Computed degree of spin polarisation near the Fermi level and net spin moment per atom for crystals of space group R3

The table below lists the degree of spin polarisation near the Fermi level and net spin moment per atom of 6 crystals of space group R3, all calculated with PBE in VASP. Before these calculations, all structures were relaxed with PBEsol.

```
crystal     degree of spin polarisation (%)  net moment per atom (μB)
CrIr3Si4                                 17                      0.08
CrFe3Si4                                 17                      0.20
NbV2MoS6                                 18                      0.07
NbCr2AlTe6                               30                      0.41
Cr2AlCuSe6                               51                      0.47
CrRu3Si4                                 21                      0.20
```

The net spin moment per atom is largest for Cr2AlCuSe6, at 0.47 μB, and smallest for NbV2MoS6, at 0.07 μB. The degree of spin polarisation near the Fermi level and the net spin moment per atom tend to rise together: where the degree of spin polarisation near the Fermi level is higher, the net spin moment per atom is mostly larger too. This is not without exceptions. NbV2MoS6, whose degree of spin polarisation near the Fermi level of 18 % is higher than that of CrFe3Si4 (17 %), has a net spin moment per atom of 0.07 μB, which is smaller than the 0.20 μB of CrFe3Si4. Taken separately, the 3 crystals that contain silicon average 0.16 μB in net spin moment per atom, and the rest average 0.32 μB.